Crystals of space group Pna2_1: band gap and effective hole mass

The band gap and effective hole mass given here for 6 crystals of space group Pna2_1 are computed values. They come from GLLB-SC calculations carried out with GPAW. The geometries used here come from an earlier relaxation with PBEsol. The mean atomic mass is not a calculated result. It follows directly from the chemical formula.

```
crystal  mean atomic mass (u)  band gap (eV)  hole mass (mₑ)
MgSiAs2                  50.6            2.5            0.35
NbAsO4                   38.6            4.8            2.64
MgSiN2                   20.1            6.7            1.52
MgGeAs2                  61.7            1.7            0.26
LiGaO2                   27.2            6.1            1.31
MgGeN2                   31.2            4.7            0.71
```

Of all crystals listed, MgSiN2 has the largest band gap (6.7 eV). MgGeAs2 has the smallest band gap (1.7 eV). There is an inverse tendency between mean atomic mass and band gap. Crystals with a higher mean atomic mass mostly show a smaller band gap.

NbAsO4 and MgGeN2 run against this trend. NbAsO4 has the higher mean atomic mass (38.6 u against 31.2 u). Yet its band gap is larger, at 4.8 eV against 4.7 eV. Of the crystals listed, 3 contain arsenic. These have a mean band gap of 3.0 eV, compared with 5.8 eV for the remainder.